# Band gap, density and volume per atom of crystals of space group P3m1

The table lists the band gap, density and volume per atom of 8 crystals of space group P3m1, as calculated with r2SCAN+D3(BJ) in the unnamed code. The mean atomic mass is not a calculated result but follows from the formula.

| crystal | band gap (eV) | mean atomic mass (u) | density (g/cm³) | volume per atom (Å³) |
|---|---|---|---|---|
| AlB5PN5 | 0.0 | 15.17 | 2.522 | 10.0 |
| In3B5N8 | 0.0 | 31.91 | 4.666 | 11.4 |
| Pt4Te5S3 | 0.0 | 126.21 | 9.418 | 22.3 |
| NbSn2SeS5 | 0.0 | 63.29 | 4.720 | 22.3 |
| Ga4TeSe2S | 1.1 | 74.56 | 4.923 | 25.2 |
| AlAgTe2 | 0.2 | 97.51 | 6.121 | 26.5 |
| Ga2Tl2Se3S | 0.5 | 102.15 | 6.284 | 27.0 |
| AsTeI | 1.2 | 109.81 | 5.717 | 31.9 |

A tendency can be seen for the volume per atom to be larger in crystals whose band gap is larger. Ga4TeSe2S and AlAgTe2 go against this. Although the band gap of Ga4TeSe2S (1.1 eV) is larger than that of AlAgTe2 (0.2 eV), a smaller volume per atom is obtained for Ga4TeSe2S: 25.2 Å³ against 26.5 Å³. The mean band gap is 0.6 eV for the 4 crystals that contain tellurium and 0.1 eV for all others. Calculations like these leave open whether all listed crystals can be made, since some of them exist only on paper.